This table gives change in volume per atom and distance to the site's neighbours for 21 point defects in crystals that contain aluminium. Calculations done in the chgnet package at the CHGNet 0.3.0 level.

| crystal | crystal structure | defect | change in volume (%) | mean distance to neighbours (Å) |
|---|---|---|---|---|
| AlP | wurtzite | 5.56% S | −1.2 | 2.4400 |
| Al2GaB2N5 | R3m | Si-doped, cell of 40 atoms | −0.6 | 1.7446 |
| Ti2Al3Cu | Cm | 8.33% Zn | −0.3 | 2.7879 |
| Ti8Al4CN3 | P-3m1 | 16.7% O | 0.0 | 2.0762 |
| Al2CuIr | P4/mmm | 25% Zn | 0.1 | 2.6036 |
| Al4CO4 | Cmc2_1 | 3.12% S | 0.6 | 2.2724 |
| AlAs | zinc blende | Hg-doped, cell of 54 atoms | 0.8 | 2.6711 |
| TaAl3 | I4/mmm | Sc-doped, cell of 36 atoms | 0.9 | 2.9187 |
| NbAlO4 | C2/m | 16.7% Ga | 1.0 | 1.9950 |
| Al4SbAsP2 | Pm | 12.5% Si | 1.1 | 2.4943 |
| Al3Ni5 | Cmmm | 20% Cu, −2% biaxial strain in the (001) plane | 1.2 | 2.5922 |
| Sc2AlN3 | Immm | 6.67% C | 1.2 | 2.1856 |
| MgAlInO4 | Imma | Zn-doped, cell of 28 atoms | 2.3 | 2.1433 |
| Al3Ga3As5P | P3m1 | 20% Sn | 2.8 | 2.6508 |
| AlGaInN3 | P3m1 | Ge-doped, cell of 36 atoms | 3.5 | 2.5351 |
| AlCuO2 | P6_3/mmc | As-doped, cell of 32 atoms | 3.7 | 2.0702 |
| AlNi | CsCl type | 12.5% Hf | 4.5 | 2.6308 |
| Mn2AlB2 | Cmmm | 20% Pb | 5.2 | 2.4889 |
| TiNbAl6 | Cmmm | 16.7% Sn | 6.7 | 2.9085 |
| ScAlN2 | R-3m | 7.14% Si | 8.0 | 2.4507 |
| AlBO3 | R-3c | 16.7% P | 16.0 | 1.7031 |

The distance to the site's neighbours of Sc-doped TaAl3 is the largest here, 2.9187 Å. That of AlBO3 with 16.7% P is the smallest, 1.7031 Å. Change in volume per atom shows no clear dependence on distance to the site's neighbours in these rows. Split the table. The 3 crystals that contain boron have a mean distance to the site's neighbours of 1.9789 Å. The remaining ones have 2.4681 Å.